# Density of states near the Fermi level and lattice parameter a calculated for crystals of the NiAs type that contain germanium

For 8 crystals of the NiAs type that contain germanium, the density of states near the Fermi level and lattice parameter a were computed at the PBEsol level with VASP 6.6.1. The results are collected in the table. The mean atomic mass given in the table is derived from the formula, not from the calculations.

```
crystal	DOS within 0.2 eV of the Fermi level (states/eV per atom)	a (Å)	mean atomic mass (u)
GeC	0.26	3.047	42
ZrGe	0.36	3.767	82
NiGe	0.48	3.595	66
TaGe	0.49	3.048	127
PtGe	0.44	3.821	134
CoGe	0.56	3.474	66
CrGe	1.05	2.898	62
InGe	0.48	4.214	94
```

Where the mean atomic mass is higher, the lattice parameter a is, as a rule, larger too. This tendency is not followed by TaGe and ZrGe. Although TaGe has the higher mean atomic mass (127 u against 82 u), its lattice parameter a is smaller (3.048 Å against 3.767 Å). Among the crystals listed, InGe has the largest lattice parameter a, at 4.214 Å, and CrGe the smallest, at 2.898 Å.